I ran PBEsol calculations in Quantum ESPRESSO on 15 crystals that contain zinc to get their formation energy, band gap and effective hole mass. The table gives the results.

| crystal | structure | formation energy (eV/atom) | band gap (eV) | hole mass (mₑ) |
|---|---|---|---|---|
| ZnCd4Te4Se | R3m | -0.393 | 0.38 | 0.1 |
| Zn2Cd3Te5 | R3m | -0.359 | 0.68 | 0.2 |
| MgZnSi2As4 | I-4 | -0.212 | 1.07 | 0.2 |
| Zn4Te3Se | R3m | -0.439 | 0.64 | 0.2 |
| ZnCd3Se2S2 | R3m | -0.596 | 0.50 | 0.2 |
| Zn5CdTe6 | P31m | -0.378 | 1.11 | 0.2 |
| Zn4PbTe4Se | R3m | -0.341 | 0.34 | 0.3 |
| CaZnS2 | Pmmn | -1.334 | 2.14 | 0.5 |
| LiZnInS2 | I-4m2 | -0.721 | 1.36 | 0.5 |
| MgZn2O3 | R3 | -1.877 | 1.46 | 0.7 |
| Mg3ZnS4 | R-3m | -1.253 | 1.69 | 0.9 |
| Zn2Al2O5 | P6_3/mmc | -2.295 | 2.07 | 1.1 |
| ZnCdCl4 | I-4 | -1.120 | 3.48 | 1.2 |
| TiZn4SiO8 | F-43m | -2.060 | 2.54 | 1.2 |
| ZnBe6CdO8 | Imm2 | -2.235 | 2.80 | 1.3 |

As a rule, a larger band gap goes with a larger effective hole mass in this table. Zn2Cd3Te5 does not fit this: its band gap is larger than that of Zn4PbTe4Se (0.68 eV against 0.34 eV), yet its effective hole mass is smaller (0.2 mₑ against 0.3 mₑ).

As a rule, band gaps from PBEsol fall short of the measured ones.